Calculated maximum atomic spin moment and gap between filled and empty levels of point defects in crystals that contain aluminium

For 10 point defects in crystals that contain aluminium, the table gives the maximum atomic spin moment and gap between filled and empty levels. These are calculated values, obtained with PBEsol in CP2K. Before these calculations, the structures were relaxed with a different method, PBE.

```
crystal	crystal structure	defect	max. spin moment of an atom (μB)	gap between filled and empty levels (eV)
Al2O3	Pnnm	8.33% P	0.86	0.546
ScAlGa2O6	R3	Al vacancy, cell of 39 atoms	0.34	0.000
MnAl2O4	spinel	Ga-doped, cell of 28 atoms	4.76	1.873
Al3GaO6	R3	Hg-doped, cell of 40 atoms	0.16	0.000
Al2GaInO6	R3	Pb-doped, cell of 40 atoms	0.44	0.000
NbAlPb2O6	Pmm2	8.33% N	0.73	0.000
YAl3N4	P3m1	C-doped, cell of 32 atoms	0.57	0.114
Sr4TaAlO8	C2/m	6.25% N	0.83	0.588
Al5AsP4	I-4	Al-on-As antisite, cell of 40 atoms	0.75	0.185
AlSb	Cmc2_1	Sb vacancy, +1.2% biaxial strain in the (11-20) plane, cell of 31 atoms	0.45	0.000
```

Crystals with a larger maximum atomic spin moment mostly have a larger gap between filled and empty levels as well. Al2O3 with 8.33% P and Sr4TaAlO8 with 6.25% N go against this. Although Al2O3 with 8.33% P has the larger maximum atomic spin moment of the two (0.86 μB and 0.83 μB), its gap between filled and empty levels of 0.546 eV is smaller than the 0.588 eV of Sr4TaAlO8 with 6.25% N.